The table lists the change in volume per atom, substitution energy and distance to the site's neighbours of 13 zinc-doped crystals, calculated with PET-OMAD-S in UPET.

| crystal | crystal structure | defect | change in volume (%) | substitution energy (eV) | mean distance to neighbours (Å) |
|---|---|---|---|---|---|
| NiPtIr2Si4 | Pm | Zn-doped, cell of 32 atoms | −0.28 | 1.827 | 2.581 |
| Al2Ga4P5N | C2 | Zn-doped, cell of 36 atoms | −0.05 | 1.399 | 2.069 |
| Al4InSbAs4 | Imm2 | Zn-doped, cell of 30 atoms | −0.28 | 0.615 | 2.533 |
| GaAlAs2 | R3m | Zn-doped, cell of 28 atoms | 0.01 | 0.590 | 2.441 |
| Ba3Al3SiGe2 | R32 | Zn-doped, cell of 36 atoms | 0.76 | 0.432 | 2.477 |
| GaInAsP | R3m | Zn-doped, cell of 28 atoms | −0.51 | 0.382 | 2.436 |
| W5Si6Ge4 | Cm | Zn-doped, cell of 30 atoms | −0.17 | 0.382 | 2.648 |
| Al2Ni | CdI2 type | Zn-doped, cell of 27 atoms | −0.49 | 0.325 | 2.532 |
| Al2Cu | I4/mcm | Zn-doped, cell of 24 atoms | −0.31 | 0.297 | 2.907 |
| CoNi3Si8 | Pm-3m | Zn-doped, cell of 24 atoms | 0.21 | 0.194 | 2.391 |
| AlCuTe2 | I-42d | Zn-doped, cell of 32 atoms | −0.28 | 0.150 | 2.621 |
| GaInAu | half-Heusler | Zn-doped, cell of 24 atoms | −1.89 | 0.058 | 2.625 |
| MgCu4Sn | F-43m | Zn-doped, cell of 24 atoms | 0.82 | −0.160 | 2.462 |

The values of substitution energy span from 1.827 eV for Zn-doped NiPtIr2Si4 down to −0.160 eV for Zn-doped MgCu4Sn. The table shows no clear relation between the substitution energy and the distance to the site's neighbours. The mean substitution energy is 0.096 eV for the 3 crystals that contain copper and 0.620 eV for the others. Defect energies are computed for neutral defects. The atoms involved are exchanged with the pure elements.